# Calculated maximum zone-centre phonon frequency without LO shift and Young's modulus of crystals that contain niobium

For 13 crystals that contain niobium, the maximum zone-centre phonon frequency without LO shift and Young's modulus were computed with MACE-MPA-0. The program used was MACE 0.3.16. The table summarises the results.

```
crystal,structure,"max. phonon at Γ, no LO shift (cm⁻¹)",Young's modulus (GPa)
NbSn3Se2S6,Cm,311,50.20
Ta2NbC3,Ima2,666,158.31
Nb6GaPb,Pm-3,133,160.73
TiNbAl2,Cmmm,286,161.54
NbNi2Ge,Pmmn,282,165.88
Ta5NbFe2S12,P321,379,184.28
TiNbNO3,P2_1,709,190.47
TiNb3O8,C2/m,546,192.94
NbGaO4,Cmmm,760,211.48
NbW,CsCl type,212,228.52
NbGe2,Pnma,279,241.61
TaNbW2,P2/m,224,251.46
TiNb2CN2,I4/mmm,611,258.49
```

Among these crystals, the Young's modulus is highest for TiNb2CN2 and lowest for NbSn3Se2S6, with values of 258.49 GPa and 50.20 GPa respectively. In this table, Young's modulus and maximum zone-centre phonon frequency without LO shift show no clear relation to each other.